**Summary of calculated distance to the site's neighbours and maximum gap near the Fermi level in point defects in crystals that contain boron**

Below are 12 point defects in crystals that contain boron with their distance to the site's neighbours and maximum gap near the Fermi level, each calculated with PBEsol using VASP.

```
crystal    crystal structure                             defect  mean distance to neighbours (Å)  max. gap near the Fermi level (eV)
KBe2BO3F2                R32         Ra-doped, cell of 36 atoms                            2.770                               5.631
Al2GaBP4                Pmm2         Ge-doped, cell of 32 atoms                            2.429                               0.616
B6SeC3S2                   –  Te-doped, sheet, cell of 36 atoms                            2.250                               0.723
GaB4P5                    Cm         Si-doped, cell of 30 atoms                            2.212                               0.529
BAs              zinc blende         Sb-doped, cell of 32 atoms                            2.210                               1.037
B6AsP5                    Cm         Si-doped, cell of 36 atoms                            2.015                               0.965
K3Na3B2S6                P-1         Se-doped, cell of 28 atoms                            1.997                               2.500
B2PN                     R3m         Si-doped, cell of 28 atoms                            1.924                               0.253
LiBO2                  I-42d                             25% Zn                            1.897                               5.213
B3PN2                     Cm          S-doped, cell of 36 atoms                            1.890                               0.601
CaB2H8                P4_2/m                             25% Zn                            1.759                               2.020
ZrBN2Cl                I-4m2          S-doped, cell of 25 atoms                            1.711                               2.457
```

We see no clear trend linking the distance to the site's neighbours to the maximum gap near the Fermi level in this set.